Values of minimum direct gaps calculated for crystals of three elements

For 18 crystals of three elements, the minimum direct gaps were calculated with MS2. The calculations were performed with GPAW, and the results are collected in the table. The crystal structures were relaxed beforehand with r2SCAN. The mean atomic mass depends only on the chemical formula and is therefore not a result of the calculations.

```
crystal                minimum direct gap (eV)  mean atomic mass (u)
YAl5N6 (P4/mmm)                          0.926                  25.7
Ag3SBr (Fmm2)                            1.281                  87.1
AlGa2As3 (Imm2)                          1.474                  65.2
NaNbN2 (R-3m)                            1.560                  36.0
Al2GaN3 (P4/nmm)                         2.741                  27.6
Hf2N2O (I4/mmm)                          2.425                  80.2
Na2PdI6 (I4/mmm)                         0.625                 101.5
Cs2PdI6 (I4/mmm)                         1.063                 126.0
CsAu3Se2 (P-3m1)                         2.235                 147.0
Cd4Se3S (P3m1)                           0.986                  89.8
NbRhPb (half-Heusler)                    1.223                 134.3
NaNO3 (R-3c)                             3.880                  17.0
AlIn3N4 (Cm)                             0.399                  53.4
Zn4Se3S (P3m1)                           1.747                  66.3
Ge2PbTe3 (Immm)                          0.494                 122.5
Bi2SeO2 (I4/mmm)                         1.496                 105.8
B2PN (Pmn2_1)                            1.256                  16.7
CsAu3S2 (P-3m1)                          2.288                 131.3
```

Within this set, the minimum direct gaps and mean atomic masses show no evident correlation. For Ag3SBr and B2PN, nearly identical minimum direct gaps (1.281 eV vs 1.256 eV) are accompanied by distinctly different mean atomic masses (87.1 u vs 16.7 u). With 3.880 eV, NaNO3 has the largest minimum direct gap of all crystals in the table, whereas the minimum direct gap of AlIn3N4 is smallest, at 0.399 eV.